### Computed lattice parameter a and minimum optical phonon frequency for crystals of the Cu3Au type that contain nickel

The table lists the lattice parameter a and minimum optical phonon frequency of 10 crystals of the Cu3Au type that contain nickel, calculated with PBEsol in Quantum ESPRESSO 7.5.

```
crystal  a (Å)  min. optical phonon at Γ (cm⁻¹)
FeNi3    3.488                           211.45
Ni3Si    3.461                           209.07
NiMo3    3.826                           191.48
NiCu3    3.531                           188.48
GaNi3    3.528                           181.94
Ni3Ge    3.523                           172.82
Ni3Pd    3.587                           171.29
NiW3     3.860                           153.42
Ni3Au    3.639                           142.83
Ta3Ni    3.997                           109.77
```

For minimum optical phonon frequency, the extremes were FeNi3 at 211.45 cm⁻¹ and Ta3Ni at 109.77 cm⁻¹. Crystals with a larger lattice parameter a mostly had a lower minimum optical phonon frequency. This did not hold for NiMo3 and Ni3Ge. NiMo3 had a larger lattice parameter a (3.826 Å, against 3.523 Å for Ni3Ge), and yet its minimum optical phonon frequency was higher: 191.48 cm⁻¹ against 172.82 cm⁻¹.